## Crystals that contain gallium: band gap and density

I calculated the band gap and density of 10 crystals that contain gallium with PBEsol, using the unnamed plane-wave code, and the table lists the results.

| crystal | structure | band gap (eV) | density (g/cm³) |
|---|---|---|---|
| GaCo | CsCl type | 0.00 | 9.3 |
| GaSb3 | Fm-3m | 0.00 | 7.4 |
| Mn3GaC | Pm-3m | 0.00 | 7.7 |
| GaSb3 | I4/mmm | 0.00 | 7.4 |
| Al3Ga5As8 | R3m | 0.76 | 4.7 |
| Ga3InN4 | Cm | 0.83 | 6.4 |
| GaO | R-3m | 0.98 | 5.4 |
| GaO | P-6m2 | 1.27 | 5.2 |
| GaN | P4_2/mnm | 1.87 | 5.8 |
| GaAlN2 | P-4m2 | 2.78 | 4.7 |

I see a general tendency for the band gap to be smaller in crystals whose density is higher. Compare GaN and Al3Ga5As8. Although the density of GaN (5.8 g/cm³) is higher than that of Al3Ga5As8 (4.7 g/cm³), the band gap of GaN (1.87 eV) is larger than that of Al3Ga5As8 (0.76 eV). Averaged over the 3 crystals that contain nitrogen, the band gap comes to 1.83 eV, against 0.43 eV for the rest.